### Results for crystals that contain oxygen, minimum direct gaps

Below are the minimum direct gaps for 12 crystals that contain oxygen, calculated with PBE as implemented in SIESTA 5.4.2. The crystal structures were relaxed beforehand with r2SCAN. The mean atomic mass column comes straight from the chemical formula rather than from the calculations.

```
crystal             minimum direct gap (eV)  mean atomic mass (u)
Mg4Zn3O7 (R-3m)                         2.2                    29
Si2GeSnO8 (Imm2)                        2.6                    31
Mg2Zn3O5 (Cm)                           1.7                    32
TaAlSiGeO8 (I-4m2)                      3.9                    36
MgSb2O6 (P4_2/mnm)                      1.2                    40
ZrAl2PbO6 (I-42m)                       2.8                    45
HfTiO4 (C2/m)                           3.4                    48
SrTi2PbO6 (P4/mmm)                      2.0                    49
ZrHfO4 (P-42_1m)                        3.7                    56
SrHfO3 (Pnma)                           4.2                    63
PbZrO3 (Cmcm)                           2.1                    69
MgWPb2O6 (Fm-3m)                        2.6                    72
```

There is no obvious connection between the mean atomic mass and the minimum direct gap across these crystals.